**Crystals of space group P-4m2: elastic constant C44, elastic constant C13 and Young's modulus**

Below are elastic constant C44, elastic constant C13 and Young's modulus for 10 crystals of space group P-4m2. The values come from r2SCAN calculations run in VASP.

| crystal | C44 (GPa) | C13 (GPa) | Young's modulus (GPa) |
|---|---|---|---|
| SiC3 | 320.68 | 134.52 | 632 |
| B2SbAs | 125.54 | 62.33 | 249 |
| GaBAs2 | 86.08 | 59.00 | 177 |
| MgHgS2 | 25.50 | 52.29 | 48 |
| GaAgSe2 | 21.81 | 49.77 | 50 |
| In3AuP2Te2 | 29.01 | 47.56 | 59 |
| In3CuP2Te2 | 36.06 | 45.86 | 71 |
| In3AgP2Te2 | 24.71 | 42.98 | 56 |
| AlGaIn2Sb4 | 34.68 | 35.79 | 69 |
| KMgScN2 | 4.10 | 11.03 | 61 |

- The table shows a tendency: a higher elastic constant C44 goes mostly with a higher elastic constant C13.
- AlGaIn2Sb4 and GaAgSe2 go against this. AlGaIn2Sb4 has the higher elastic constant C44 (34.68 GPa against 21.81 GPa), yet its elastic constant C13 is lower: 35.79 GPa against 49.77 GPa.
- SiC3 has the highest elastic constant C13 in the table, 134.52 GPa. KMgScN2 has the lowest, 11.03 GPa.
- Only one element changes in the series In3CuP2Te2 45.86 GPa, In3AgP2Te2 42.98 GPa, In3AuP2Te2 47.56 GPa. The elastic constant C13 does not move in one direction down the group.

Not all of these crystals need be possible to make, and such calculations do not settle it. Some exist only on paper.